The lattice parameter a, density and density of states near the Fermi level of crystals of space group I4mm that contain germanium

Each of the 8 crystals of space group I4mm that contain germanium in this table comes with its lattice parameter a, density and density of states near the Fermi level, as calculated with PBE in SIESTA 5.4.2.

```
crystal    a (Å)  density (g/cm³)  DOS within 0.2 eV of the Fermi level (states/eV per atom)
BaNi2GePb  4.444              7.8                                                       0.72
BaInNi2Ge  4.438              6.7                                                       0.62
BaNi2GeSn  4.398              6.7                                                       0.71
BaNi2SiGe  4.196              5.9                                                       0.61
WSiGe      3.294             10.7                                                       0.18
NbW2Si5Ge  3.265              8.6                                                       0.22
W2MoSi5Ge  3.250              8.9                                                       0.11
TiW2Si5Ge  3.240              8.2                                                       0.24
```

No crystal in the table exceeds the density of WSiGe, at 10.7 g/cm³, and none falls below that of BaNi2SiGe, at 5.9 g/cm³. Crystals with a higher density of states near the Fermi level tend to have a lower density, though not in every case. Not every crystal fits. BaNi2GePb has a density of states near the Fermi level of 0.72 states/eV per atom and BaNi2SiGe one of 0.61 states/eV per atom, so the density of states near the Fermi level of BaNi2GePb is higher. Yet the density of BaNi2GePb is higher: 7.8 g/cm³ against 5.9 g/cm³. The 4 crystals that contain nickel have a mean density of 6.8 g/cm³, compared with 9.1 g/cm³ for the rest. As a rule, PBE slightly overestimates volumes, so its densities are slightly too low.